# Selected point defects in crystals that contain magnesium and their calculated defect formation energy, maximum shift of a host atom and outward shift of the neighbours

Listed below are 14 point defects in crystals that contain magnesium together with their defect formation energy, maximum shift of a host atom and outward shift of the neighbours. These quantities were computed with r2SCAN, and the calculations were run in the unnamed code.

| crystal | crystal structure | defect | defect formation energy (eV) | max. shift of a host atom (Å) | mean outward shift of neighbours (Å) |
|---|---|---|---|---|---|
| Mg2ZnHgO4 | Amm2 | Mg vacancy, cell of 31 atoms | 8.1 | 0.5 | 0.242 |
| MgZnTe2 | R3m | Te-on-Zn antisite (site 2 of 2), cell of 32 atoms | 2.7 | 0.4 | 0.283 |
| MgZnO2 | Cmmm | Mg vacancy, cell of 31 atoms | 8.8 | 0.3 | 0.216 |
| Mg2HfGeO6 | R3 | Mg vacancy (site 2 of 2), cell of 39 atoms | 9.5 | 0.3 | 0.111 |
| Mg2ZnCdO4 | Pmm2 | Zn vacancy, cell of 31 atoms | 4.5 | 0.3 | 0.178 |
| MgSiO3 | R-3 | Si-on-Mg antisite, cell of 40 atoms | 6.7 | 0.2 | 0.085 |
| MgCdSe2 | R3m | Se-on-Mg antisite, cell of 28 atoms | 4.6 | 0.2 | 0.113 |
| Mg4Ag3Au | Im-3m | Mg-on-Ag antisite, cell of 64 atoms | 0.4 | 0.2 | 0.084 |
| Mg6CuSb | Amm2 | Cu vacancy, cell of 31 atoms | 0.3 | 0.1 | 0.011 |
| MgBe2As2 | P-3m1 | Be-on-Mg antisite, cell of 45 atoms | 1.9 | 0.1 | −0.017 |
| YMg | P-6m2 | Mg-on-Y antisite (next to 12 Y), cell of 24 atoms | −0.1 | 0.1 | −0.032 |
| Mg2Cd2Te3Se | Pmmm | Cd-on-Mg antisite, cell of 32 atoms | 1.3 | 0.1 | 0.039 |
| MgNb2S4 | Pnnm | Nb-on-Mg antisite, cell of 28 atoms | 1.8 | 0.1 | −0.024 |
| MgSc | CsCl type | Mg-on-Sc antisite, cell of 32 atoms | 0.1 | 0.0 | −0.015 |

The defect formation energy ranges from −0.1 eV for the Mg-on-Y antisite in YMg to 9.5 eV for the Mg vacancy in Mg2HfGeO6. The defect formation energy and the maximum shift of a host atom vary largely in the same direction: a higher defect formation energy usually coincides with a larger maximum shift of a host atom. One deviation concerns the Si-on-Mg antisite in MgSiO3 and the Te-on-Zn antisite in MgZnTe2. The defect formation energy is higher for the Si-on-Mg antisite in MgSiO3, at 6.7 eV against 2.7 eV, but the maximum shift of a host atom of the Si-on-Mg antisite in MgSiO3, 0.2 Å, is smaller than that of the Te-on-Zn antisite in MgZnTe2, 0.4 Å. In the comparison of the Be-on-Mg antisite in MgBe2As2 with the Mg-on-Ag antisite in Mg4Ag3Au, the expected relation is again not observed: the Be-on-Mg antisite in MgBe2As2 shows the higher defect formation energy (1.9 eV versus 0.4 eV), and yet its maximum shift of a host atom of 0.1 Å is smaller than the value of 0.2 Å for the Mg-on-Ag antisite in Mg4Ag3Au. A comparison of averages gives a mean defect formation energy of 7.5 eV for the 5 crystals that contain oxygen, against 1.4 eV for all other entries. The defect energies apply to neutral defects and are referenced to atoms exchanged with the pure elements.